Calculated Poisson's ratio, elastic constant C13, Young's modulus and elastic constant C33 of crystals of space group P4/mmm

The table lists Poisson's ratio, elastic constant C13, Young's modulus and elastic constant C33 for 11 crystals of space group P4/mmm, calculated with PET-MAD-S 1.6 in UPET.

```
crystal,Poisson's ratio,C13 (GPa),Young's modulus (GPa),C33 (GPa)
RbN3,0.340,12.8,19.2,70.07
LiAs,0.379,30.0,39.7,87.11
Zr2TiZn,0.376,90.2,69.4,96.09
MgPbS2,0.276,29.2,87.0,135.46
GeSnTeS,0.259,9.0,74.8,143.41
Ge2SeS,0.247,9.4,88.0,154.18
Pt5PbSb,0.401,125.1,89.4,183.59
PtRhMo6,0.382,213.7,161.9,255.19
Na2TiCrO6,0.261,79.4,254.9,346.13
TiNbC2,0.206,84.1,433.9,572.92
ZrTaCN,0.235,64.4,364.4,632.41
```

Values of Young's modulus run from 19.2 GPa (RbN3) up to 433.9 GPa (TiNbC2). A higher Young's modulus mostly goes with a higher elastic constant C33.

An exception: MgPbS2 has the higher Young's modulus (87.0 GPa against 74.8 GPa for GeSnTeS) but a lower elastic constant C33 (135.46 GPa against 143.41 GPa). The 3 crystals that contain titanium have a mean Young's modulus of 252.7 GPa, the others one of 115.5 GPa.

Some of these crystals exist only on paper, and calculations of this kind do not show which can be made.